### Maximum shift of a host atom and defect formation energy in a set of point defects in crystals that contain indium

This section reports calculated maximum shift of a host atom and defect formation energy for 7 point defects in crystals that contain indium. All values come from PBEsol calculations carried out in VASP 6.6.1.

| crystal | crystal structure | defect | max. shift of a host atom (Å) | defect formation energy (eV) |
|---|---|---|---|---|
| AlGaIn2O6 | R3 | O interstitial, cell of 41 atoms | 0.57 | 2.1 |
| YSc2InN4 | R3m | Y vacancy, cell of 31 atoms | 0.15 | 8.4 |
| GaIn5As2P4 | Cm | As vacancy (next to 4 In), cell of 23 atoms | 0.50 | 2.2 |
| Y2Sc2InN5 | Cm | In-on-Sc antisite (site 1 of 2), cell of 30 atoms | 0.09 | 4.3 |
| AlGa2InP4 | P-4m2 | In-on-Ga antisite, cell of 32 atoms | 0.14 | 0.5 |
| InAgSe2 | P-4m2 | F interstitial, cell of 33 atoms | 0.26 | −1.2 |
| Ga2InP3 | P3m1 | H interstitial, cell of 25 atoms | 0.47 | 1.7 |

At 0.57 Å, the maximum shift of a host atom of the O interstitial in AlGaIn2O6 exceeds that of every other entry, and at 0.09 Å, the maximum shift of a host atom of the In-on-Sc antisite in Y2Sc2InN5 is below all the rest. Within this set, knowing the maximum shift of a host atom of a crystal says little about its defect formation energy. Averaged over the 4 crystals that contain gallium, the maximum shift of a host atom is 0.42 Å. For the remaining crystals the average is 0.17 Å.